**Minimum optical phonon frequency and shear modulus for a set of crystals that contain zinc**

Listed here are 10 crystals that contain zinc with their minimum optical phonon frequency and shear modulus, all calculated at the PBE+D3(BJ) level using VASP.

```
crystal    structure  min. optical phonon at Γ (cm⁻¹)  shear modulus (GPa)
Zn2BrCl3        P3m1                               19                11.77
ZnCdI2Br2       Pmm2                               26                 6.91
MgZnAsI         P3m1                               29                10.81
MgZnI4          P2/m                               46                10.45
Zn2PCl          P3m1                               49                14.24
ZnSn5O6           Pm                               50                21.97
ZnCdCl4         C2/m                               56                11.23
Zn2SO4          P2/c                               58                22.69
Zn2BrN          P3m1                               66                16.27
ZnSe          P4/nmm                               83                21.07
```

In most cases a crystal with a higher minimum optical phonon frequency also has a higher shear modulus. One exception is MgZnI4, whose minimum optical phonon frequency of 46 cm⁻¹ is higher than the 19 cm⁻¹ of Zn2BrCl3, whilst its shear modulus, 10.45 GPa, is lower than 11.77 GPa. The tendency also fails for ZnCdCl4 and Zn2PCl, where ZnCdCl4 has the higher minimum optical phonon frequency, at 56 cm⁻¹ against 49 cm⁻¹, while its shear modulus of 11.23 GPa is lower than the 14.24 GPa of Zn2PCl. The 3 crystals that contain iodine have a mean minimum optical phonon frequency of 34 cm⁻¹, against 54 cm⁻¹ for the rest. The highest minimum optical phonon frequency belongs to ZnSe (83 cm⁻¹), the lowest minimum optical phonon frequency to Zn2BrCl3 (19 cm⁻¹).